**Transverse speed of sound, elastic constant C13 and estimated Vickers hardness across crystals of space group P3m1, as calculated**

Using PET-MAD-S 1.6 as implemented in UPET, we computed the transverse speed of sound, elastic constant C13 and estimated Vickers hardness of 13 crystals of space group P3m1, and the table shows them side by side.

| crystal | transverse speed of sound (km/s) | C13 (GPa) | estimated Vickers hardness (GPa) |
|---|---|---|---|
| AlGa2AsN2 | 3.28 | 85.54 | 8.6 |
| Si5Ge | 4.32 | 40.14 | 8.1 |
| Al2InP3 | 3.48 | 38.85 | 6.0 |
| Si4GeSn | 3.38 | 37.63 | 6.3 |
| Ga2InAsP2 | 2.85 | 35.24 | 5.8 |
| In3As2P | 2.20 | 35.09 | 3.9 |
| AlGaIn4P6 | 2.86 | 34.50 | 5.3 |
| SiGe4Sn | 2.61 | 32.51 | 5.1 |
| Ga2BSb3 | 2.59 | 30.28 | 5.7 |
| In4Sb2AsP | 2.09 | 29.47 | 3.6 |
| Al5InSb4As2 | 2.55 | 28.82 | 4.3 |
| Ga3InSb2As2 | 2.30 | 26.51 | 4.4 |
| GaAlSb2 | 2.46 | 22.21 | 4.4 |

At the top stands AlGa2AsN2, whose elastic constant C13 of 85.54 GPa is the highest in the table. At the other end lies GaAlSb2, at 22.21 GPa. As a rule, though not without exceptions, the estimated Vickers hardness is higher where the elastic constant C13 is higher.

The rule does not hold for every pair. In3As2P has a higher elastic constant C13 than Ga2BSb3 (35.09 GPa against 30.28 GPa), yet a lower estimated Vickers hardness (3.9 GPa against 5.7 GPa). The same holds for In4Sb2AsP compared with GaAlSb2. Although In4Sb2AsP has a higher elastic constant C13 (29.47 GPa versus 22.21 GPa), its estimated Vickers hardness of 3.6 GPa is lower than the value of 4.4 GPa for GaAlSb2. Averaged over the 5 crystals that contain antimony, the elastic constant C13 comes to 27.46 GPa. For the others it is 42.44 GPa.